This section reports the densities of states near the Fermi level of 15 crystals that contain silver. The values were calculated with FLEUR, using PBEsol. These calculations start from structures relaxed with a different method, r2SCAN. Unlike the other columns, the mean atomic mass is obtained directly from the composition.

| crystal | structure | mean atomic mass (u) | DOS within 0.2 eV of the Fermi level (states/eV per atom) |
|---|---|---|---|
| Ag2I3 | R-3c | 119.29 | 1.08 |
| Ag2Mo5 | Fmmm | 99.36 | 0.70 |
| AgSn2Pb2 | Ccc2 | 151.94 | 0.53 |
| Ni3CuAg2Sn2 | Pmm2 | 86.60 | 0.52 |
| SrGa2Ag3 | P6/mmm | 91.78 | 0.49 |
| ZrAg5Sn2 | Pmm2 | 108.50 | 0.45 |
| Al4Co2AgRu | I4/mmm | 54.34 | 0.41 |
| In2Ag2Au3Sb3 | Pm | 140.16 | 0.34 |
| Ag3Pd3Sn2 | R3m | 110.04 | 0.34 |
| Cd3Ag2Sn | C2/m | 111.95 | 0.32 |
| Al3Ni2Ag | P2/m | 51.03 | 0.31 |
| Ag5AuSn2 | Pmm2 | 121.72 | 0.30 |
| AlAg5 | P-62m | 94.39 | 0.28 |
| Ag4Pt | Im-3m | 125.31 | 0.27 |
| CuAg2Sn | P2_1/m | 99.50 | 0.26 |

The densities of states near the Fermi level range from 0.26 states/eV per atom for CuAg2Sn to 1.08 states/eV per atom for Ag2I3. No tendency linking the density of states near the Fermi level to the mean atomic mass could be identified from these data. The density of states near the Fermi level hardly distinguishes AgSn2Pb2 from Ni3CuAg2Sn2, at 0.53 states/eV per atom and 0.52 states/eV per atom, whereas their mean atomic masses differ markedly, 151.94 u against 86.60 u.